For 12 boron-doped crystals I calculated the change in volume per atom, distance to the site's neighbours and substitution energy with PBEsol, using GPAW 26.7.0, and collected the results below.

```
crystal,crystal structure,defect,change in volume (%),mean distance to neighbours (Å),substitution energy (eV)
SiSn,zinc blende,"B-doped, cell of 32 atoms",-4.77,2.084,0.643
Si2Ge,Cm,"B-doped, cell of 24 atoms",-3.72,2.104,0.865
Si3Sn,R3m,"B-doped, cell of 28 atoms",-3.54,2.160,0.909
Ge,diamond,"B-doped, cell of 32 atoms",-3.28,2.129,0.833
Si15Ge,Amm2,"B-doped, cell of 32 atoms",-2.96,2.071,0.774
Si2Ge5Sn,P3m1,"B-doped, cell of 32 atoms",-2.88,2.162,0.969
SiGe,zinc blende,"B-doped, cell of 32 atoms",-2.71,2.122,0.760
Si3N4,P6_3/m,"B-doped, cell of 28 atoms",-2.57,1.605,2.583
Si5GeC4,Cm,"B-doped, cell of 30 atoms",-2.37,1.723,0.073
SiGe3,P6_3mc,"B-doped, −1.6% biaxial strain in the (0001) plane, cell of 32 atoms",-1.13,2.120,0.574
GeC,rock salt,"B-doped, cell of 32 atoms",1.23,2.223,-0.263
SiC,wurtzite,"B-doped, cell of 36 atoms",1.23,1.942,2.178
```

I don't see any clear relation between substitution energy and distance to the site's neighbours in this table. Of all the crystals here, B-doped GeC has the lowest substitution energy, -0.263 eV, and B-doped Si3N4 the highest, 2.583 eV. For the defect energies, atoms are exchanged with the pure elements, and the defects carry no charge.